The table covers 16 crystals of space group Fm-3m. For each one it lists the minimum direct gap, elastic constant C11 and shear modulus, as calculated in GPAW with PBE.

| crystal | minimum direct gap (eV) | C11 (GPa) | shear modulus (GPa) |
|---|---|---|---|
| Rb2NaYF6 | 6.52 | 65.1 | 19 |
| K2NaYF6 | 6.32 | 72.6 | 17 |
| Cs2KGaF6 | 5.93 | 62.5 | 17 |
| Cs2RbGaF6 | 5.84 | 64.8 | 13 |
| Cs2NaGaF6 | 5.69 | 47.6 | 16 |
| Sr2TiSnO6 | 3.09 | 290.0 | 94 |
| Ba2YNbO6 | 3.00 | 266.0 | 78 |
| Ba2TiSnO6 | 2.77 | 263.4 | 96 |
| Cs2GaAgF6 | 2.61 | 47.4 | 10 |
| Rb2SeBr6 | 2.03 | 14.8 | 5 |
| Cs2TeI6 | 1.71 | 10.7 | 4 |
| Na2NiF6 | 1.58 | 45.4 | 13 |
| Rb2PtBr6 | 1.26 | 15.1 | 5 |
| Li3Bi | 0.99 | 39.2 | 21 |
| Cs2PtI6 | 0.64 | 10.7 | 4 |
| Cs2InAgBr6 | 0.22 | 23.3 | 4 |

Along Cs2NaGaF6 16 GPa, Cs2KGaF6 17 GPa, Cs2RbGaF6 13 GPa, where one element moves down its group, the shear modulus follows no single direction. On the whole, shear modulus and elastic constant C11 move in the same direction here. Crystals with a higher shear modulus mostly show a higher elastic constant C11. Li3Bi and Cs2RbGaF6 run against this: Li3Bi has the higher shear modulus (21 GPa against 13 GPa), yet its elastic constant C11 is lower (39.2 GPa against 64.8 GPa).